### Crystals with the spinel structure: minimum direct gaps

Using CP2K 2026.2 and LDA, I worked out the minimum direct gaps of 12 crystals with the spinel structure. The results are gathered in the table. I used crystal structures that had already been relaxed with PBEsol. Unlike the other values, the mean atomic mass comes straight from the chemical formula.

```
crystal	mean atomic mass (u)	minimum direct gap (eV)
ZnCo2S4	44.50	0.596
In2CdS4	67.18	1.057
ZnIn2S4	60.47	1.163
ZnIn2O4	51.29	1.181
Ga2CdO4	45.12	1.754
Zn2SiO4	31.83	2.553
ZnGa2O4	38.40	2.678
CdAl2O4	32.91	2.705
Sc2CdO4	38.05	2.746
ZnAl2O4	26.19	3.973
Mg2TiO4	22.92	4.490
Mg2SiO4	20.10	4.951
```

As a rule of thumb, the minimum direct gap and the mean atomic mass pull in opposite directions here: where the minimum direct gap is larger, the mean atomic mass tends to be lower. ZnIn2S4 and ZnCo2S4 break the pattern. With 1.163 eV, ZnIn2S4 has the larger minimum direct gap (against 0.596 eV for ZnCo2S4), while its mean atomic mass of 60.47 u is higher than the 44.50 u of ZnCo2S4.

A second exception involves Sc2CdO4 and Zn2SiO4: Sc2CdO4 has the larger minimum direct gap (2.746 eV against 2.553 eV), yet its mean atomic mass of 38.05 u is higher than the 31.83 u of Zn2SiO4. The 3 crystals that contain sulfur average 0.939 eV in minimum direct gap. The remaining ones average 3.003 eV.